Using VASP 6.6.1 with LDA, band gap and lattice parameter a were calculated for 8 crystals of space group P4/mbm that contain oxygen. The table gives the results.

| crystal | band gap (eV) | a (Å) |
|---|---|---|
| SrNbO3 | 0.000 | 5.61 |
| NaTaO3 | 2.244 | 5.43 |
| Sr2ZrRuO6 | 0.000 | 5.53 |
| Sr2HfRuO6 | 0.000 | 5.51 |
| LiTaO3 | 2.330 | 5.33 |
| NaNbO3 | 1.669 | 5.41 |
| SrHfO3 | 3.588 | 5.66 |
| SrSnO3 | 1.938 | 5.62 |

No clear relation between lattice parameter a and band gap shows up in this table. With lattice parameters a of 5.61 Å and 5.62 Å, SrNbO3 and SrSnO3 are close, but their band gaps of 0.000 eV and 1.938 eV are not.